The values in the following table are outward shift of the neighbours and maximum shift of a host atom for 20 point defects in crystals that contain zirconium, all computed with PBEsol in Quantum ESPRESSO.

| crystal | crystal structure | defect | mean outward shift of neighbours (Å) | max. shift of a host atom (Å) |
|---|---|---|---|---|
| ZrSiC2 | P6_3mc | C vacancy (4-fold site), cell of 31 atoms | −0.04 | 0.092 |
| ZrHf3O8 | P-4m2 | Zr-on-Hf antisite (site 2 of 2), cell of 48 atoms | 0.01 | 0.012 |
| Zr3GeO8 | I-42m | O vacancy (4-fold site), cell of 23 atoms | −0.31 | 0.306 |
| ZrCo2Si2 | I4/mmm | Si-on-Zr antisite, cell of 25 atoms | 0.00 | 0.061 |
| Zr3CN2 | P-3m1 | Zr vacancy (next to 6 N), cell of 23 atoms | 0.11 | 0.111 |
| ZrSiTe | P4/nmm | Zr vacancy, cell of 23 atoms | −0.07 | 0.135 |
| Ba2ZrHfO6 | P4/mmm | Hf-on-Zr antisite, cell of 40 atoms | −0.01 | 0.010 |
| ZrHfN2 | P-6m2 | N vacancy, cell of 35 atoms | 0.04 | 0.080 |
| Zr3TiC4 | Pm-3m | C vacancy (next to 6 Zr), cell of 31 atoms | 0.06 | 0.058 |
| Zr2Hf2C3N | R-3m | Hf-on-Zr antisite, cell of 32 atoms | −0.02 | 0.021 |
| Zr2Al4C5 | R-3m | C vacancy (next to 5 Al), cell of 32 atoms | 0.09 | 0.483 |
| Zr5CN4 | R-3m | Zr vacancy (site 3 of 3), cell of 29 atoms | 0.10 | 0.122 |
| Zr3Ti5N4 | Amm2 | Ti-on-Zr antisite (site 2 of 3), cell of 24 atoms | −0.08 | 0.104 |
| ZrHfSi2O8 | I-4m2 | Si vacancy (site 1 of 2), cell of 35 atoms | 0.05 | 0.082 |
| Zr3HfN4 | R-3m | Hf vacancy, cell of 31 atoms | 0.11 | 0.108 |
| ZrTa3C4 | Pm-3m | C vacancy (next to 6 Ta), cell of 31 atoms | 0.13 | 0.128 |
| ZrHf3N4 | Pm-3m | N vacancy (next to 6 Hf), cell of 31 atoms | 0.01 | 0.022 |
| Zr2TiN3 | P2/m | Zr vacancy (site 3 of 3), cell of 23 atoms | 0.06 | 0.130 |
| ZrTi2N3 | P-3m1 | N vacancy (next to 6 Ti), cell of 23 atoms | 0.07 | 0.073 |
| ZrHfC2 | Pmmn | C vacancy (next to 4 Hf and 2 Zr), cell of 31 atoms | 0.08 | 0.084 |

The maximum shift of a host atom is largest for the C vacancy in Zr2Al4C5, with 0.483 Å, and smallest for the Hf-on-Zr antisite in Ba2ZrHfO6, with 0.010 Å. Maximum shift of a host atom and outward shift of the neighbours do not appear to be connected in any clear way here. Averaged over the 8 crystals that contain hafnium, the maximum shift of a host atom is 0.052 Å. For the rest it is 0.150 Å.